Computed mean nearest-neighbour distance and band gap for films with (11-20) faces

Listed below are the mean nearest-neighbour distance and band gap of 13 films with (11-20) faces. All values are calculated, with PBEsol as the method and VASP as the program.

\begin{tabular}{lrrrr}
\hline
crystal & crystal structure & film & mean nearest-neighbour distance (Å) & band gap (eV) \\
\hline
NiBi(11-20) & NiAs type & 8.2 Å & 2.592 & 0.00 \\
InAgSe2(11-20) & R-3m & 7.9 Å & 2.455 & 2.22 \\
NiCu(11-20) & R-3m & 7.4 Å & 2.396 & 0.00 \\
HgCdTe2(11-20) & R3m & 6.9 Å & 2.773 & 1.03 \\
GaSbP6(11-20) & R3m & 7.3 Å & 2.282 & 0.51 \\
Al5SbAs4(11-20) & R3m & 4.1 Å & 2.427 & 1.74 \\
AlInAs2(11-20) & R3m & 4.2 Å & 2.476 & 1.68 \\
ZnSiSbAs(11-20) & R3m & 4.1 Å & 2.368 & 0.91 \\
SrZn2SbAs(11-20) & P3m1 & 8.7 Å & 2.634 & 0.71 \\
GaInSbN(11-20) & P3m1 & 7.7 Å & 2.133 & 0.19 \\
NiCuSb2(11-20) & P-3m1 & 6.1 Å & 2.534 & 0.00 \\
CdGeP2(11-20) & R3m & 4.0 Å & 2.303 & 1.26 \\
La2O3(11-20) & P-3m1 & 9.8 Å & 2.321 & 2.74 \\
\hline
\end{tabular}

At the upper end of the range, HgCdTe2(11-20) reaches a mean nearest-neighbour distance of 2.773 Å. At the lower end stands GaInSbN(11-20), with 2.133 Å. The data do not show any evident connection between the band gap and the mean nearest-neighbour distance.